## The distance to the site's neighbours and change in volume per atom of point defects in crystals that contain nitrogen

The table below collects the distance to the site's neighbours and change in volume per atom of 10 point defects in crystals that contain nitrogen, all of them calculated with r2SCAN in the unnamed code.

| crystal | crystal structure | defect | mean distance to neighbours (Å) | change in volume (%) |
|---|---|---|---|---|
| NiCN2 | Cmcm | As-doped, cell of 32 atoms | 1.73 | 5.91 |
| CuPN2 | I-42d | Ni-doped, cell of 32 atoms | 1.90 | 1.96 |
| GaN | wurtzite | Mo-doped, cell of 36 atoms | 2.02 | 1.81 |
| GeN2 | Pa-3 | 12.5% F | 2.08 | 3.98 |
| MoN | P6_3mc | 12.5% O | 2.23 | 0.28 |
| YNbN2 | P6_3/mmc | V-doped, cell of 32 atoms | 2.23 | -0.89 |
| MgGeN2 | Pna2_1 | P-doped, cell of 32 atoms | 2.31 | 4.35 |
| InAlN2 | Cm | P-doped, cell of 32 atoms | 2.32 | 3.86 |
| AlIn3P3N | Amm2 | 25% Ge | 2.33 | 0.42 |
| Ti2CN | Pmmn | 25% Pb | 2.77 | 35.40 |

Among these crystals the distance to the site's neighbours is largest for Ti2CN with 25% Pb, at 2.77 Å, and smallest for As-doped NiCN2, at 1.73 Å. If one sets the distance to the site's neighbours against the change in volume per atom, no consistent pattern emerges for these crystals.